## Table of Debye temperature, maximum zone-centre phonon frequency without LO shift and elastic constant C11 for crystals that contain lithium

I used VASP 6.6.1 with PBE to calculate the Debye temperature, maximum zone-centre phonon frequency without LO shift and elastic constant C11 of 13 crystals that contain lithium. The table collects the results.

\begin{tabular}{lrrrr}
\hline
crystal & structure & elastic Debye temperature (K) & max. phonon at Γ, no LO shift (cm⁻¹) & C11 (GPa) \\
\hline
NaLiV2O4 & P-3m1 & 791.8 & 744 & 382.70 \\
Li2NbPO6 & R3 & 511.6 & 775 & 266.74 \\
LiRuN & P6\_3mc & 352.1 & 619 & 259.82 \\
Li2HfWO6 & R3 & 504.1 & 873 & 215.84 \\
LiBeP & P4/nmm & 651.0 & 619 & 174.57 \\
Li6CdO4 & P4\_2/nmc & 482.2 & 640 & 125.56 \\
LiIn2Ru & Heusler & 291.2 & 328 & 121.54 \\
LiAgO & I4/mmm & 294.4 & 593 & 103.36 \\
LiSbF4 & R-3m & 258.8 & 438 & 99.63 \\
LiMg2Pt & Heusler & 306.4 & 356 & 94.87 \\
LiCl & rock salt & 404.8 & 172 & 52.64 \\
Li6CdCl8 & Fm-3m & 306.4 & 371 & 41.12 \\
Cs2LiLaCl6 & Fm-3m & 162.6 & 260 & 25.67 \\
\hline
\end{tabular}

Of the crystals listed, NaLiV2O4 has the highest Debye temperature (791.8 K) and Cs2LiLaCl6 the lowest Debye temperature (162.6 K). Crystals with a higher Debye temperature mostly have a higher elastic constant C11 as well. I note LiCl and LiIn2Ru as one departure from the rule. The Debye temperature of LiCl (404.8 K) is higher than that of LiIn2Ru (291.2 K), and still its elastic constant C11, 52.64 GPa, is lower than 121.54 GPa. Averaged over the 5 crystals that contain oxygen, the Debye temperature is 516.8 K. For the rest it is 341.7 K.

Not all of the crystals here are known to be makeable, and calculations of this kind do not decide it. Some exist only on paper.